For 8 crystals that contain platinum, the elastic constant C11, elastic constant C44 and density listed here were obtained from calculations with r2SCAN, carried out in GPAW. The values of mean atomic mass are taken from the formula of each crystal and were not calculated.

| crystal | mean atomic mass (u) | C11 (GPa) | C44 (GPa) | density (g/cm³) |
|---|---|---|---|---|
| Rb2PtI6 (Fm-3m) | 125.3 | 17 | 8 | 5.07 |
| AuPt3 (Cu3Au type) | 195.6 | 283 | 69 | 20.33 |
| NaPt2 (cubic Laves) | 137.7 | 203 | 86 | 12.91 |
| PtP2 (Pa-3) | 85.7 | 435 | 106 | 9.08 |
| Rb2PtCl6 (Fm-3m) | 64.3 | 26 | 11 | 3.91 |
| YPtBi (half-Heusler) | 164.3 | 157 | 46 | 10.88 |
| PtSe (rock salt) | 137.0 | 279 | 16 | 12.56 |
| YPt2 (cubic Laves) | 159.7 | 250 | 92 | 14.18 |

The highest elastic constant C11 in the table belongs to PtP2 (435 GPa). The lowest is that of Rb2PtI6 (17 GPa). A tendency is apparent: the elastic constant C11 is mostly higher in those crystals where the elastic constant C44 is higher. Compare NaPt2 and PtSe: the elastic constant C44 is higher for NaPt2 (86 GPa against 16 GPa), whereas the elastic constant C11 of NaPt2 is lower (203 GPa against 279 GPa). This does not follow the tendency. The same irregularity appears in the comparison of YPt2 with AuPt3. Here the elastic constant C44 of YPt2 (92 GPa) is higher than that of AuPt3 (69 GPa), and yet the elastic constant C11 of YPt2 is lower, 250 GPa against 283 GPa.